A look at crystals that contain cobalt through their volumes per atom

Using GPAW and the PBEsol+D3(BJ)+ATM method, we computed the volumes per atom for 6 crystals that contain cobalt, and the table gathers them in one place. Unlike the other columns, the mean atomic mass requires no calculation of the crystal. The formula alone fixes it.

| crystal | structure | volume per atom (Å³) | mean atomic mass (u) |
|---|---|---|---|
| CoO | rock salt | 9.6 | 37.47 |
| AlCo3 | Cu3Au type | 10.8 | 50.95 |
| TiCo | CsCl type | 12.3 | 53.40 |
| NbCo2 | cubic Laves | 12.0 | 70.26 |
| Co3W | Cu3Au type | 11.0 | 90.16 |
| CoPd3 | Cu3Au type | 13.4 | 94.55 |

As a rule of thumb, the mean atomic mass follows the volume per atom here. A crystal whose volume per atom is larger mostly has a mean atomic mass that is higher. Compare TiCo and Co3W: the volume per atom is larger for TiCo (12.3 Å³, against 11.0 Å³), while the mean atomic mass is lower (53.40 u, against 90.16 u).